**Table of density, lattice parameter a, minimum optical phonon frequency and maximum zone-centre phonon frequency without LO shift for crystals of space group I-42m that contain arsenic**

For 8 crystals of space group I-42m that contain arsenic, the density, lattice parameter a, minimum optical phonon frequency and maximum zone-centre phonon frequency without LO shift were calculated with MACE-MPA-0, using MACE, and the results are collected in the table.

\begin{tabular}{lrrrr}
\hline
crystal & density (g/cm³) & a (Å) & min. optical phonon at Γ (cm⁻¹) & max. phonon at Γ, no LO shift (cm⁻¹) \\
\hline
ZnBePb2As4 & 6.4 & 5.933 & 43.59 & 479.4 \\
In2CdGeAs4 & 5.3 & 6.142 & 46.18 & 227.3 \\
In4As3P & 5.2 & 6.136 & 60.07 & 296.4 \\
ZnBeSn2As4 & 5.2 & 5.822 & 72.42 & 484.9 \\
Ga3AlAs4 & 4.7 & 5.733 & 84.68 & 329.5 \\
ZnBeSi2As4 & 4.3 & 5.462 & 91.69 & 496.3 \\
Al4As3P & 3.3 & 5.661 & 110.76 & 380.1 \\
Al4AsP3 & 2.7 & 5.544 & 130.62 & 409.3 \\
\hline
\end{tabular}

Crystals with a higher minimum optical phonon frequency tend to have a lower density.